This section turns to 11 films that contain antimony, whose band gap and electron affinity were computed with PBE as implemented in CP2K 2026.2 and are listed in the table that follows. The calculations start from crystal structures that had already been relaxed with PBEsol.

| crystal | crystal structure | film | band gap (eV) | electron affinity (eV) |
|---|---|---|---|---|
| Al6Sb3As2P(010) | Cm | 12.5 Å | 0.645 | 4.310 |
| VGe2Sb(11-20) | R3m | 3.6 Å | 0.312 | 4.392 |
| Sc2Sb2Te5Se(010) | Cm | 4.0 Å | 0.948 | 3.989 |
| Na3Sb(0001) | P6_3/mmc | 4.7 Å | 0.649 | 2.152 |
| InSb(110) | zinc blende | 11.5 Å | 0.598 | 3.872 |
| AlIn2SbAs2(11-20) | P3m1 | 6.5 Å | 0.409 | 4.571 |
| Al2GaInSb4(11-20) | R3m | 11.0 Å | 0.526 | 4.146 |
| Ga5Sb2As2P(11-20) | R3m | 6.2 Å | 0.156 | 4.706 |
| BaTaSbO6(11-20) | P312 | 5.4 Å | 2.539 | 3.826 |
| GaIn4SbAs4(11-20) | R3m | 8.6 Å | 0.886 | 3.926 |
| Ga2In3Sb5(100) | C2 | 15.1 Å | 0.573 | 4.151 |

The electron affinity and the band gap tend to run in opposite directions here: a larger electron affinity usually goes together with a smaller band gap. An exception can be seen in Al6Sb3As2P(010) compared with Al2GaInSb4(11-20), since Al6Sb3As2P(010) has a larger electron affinity (4.310 eV as opposed to 4.146 eV) but a larger band gap (0.645 eV as opposed to 0.526 eV).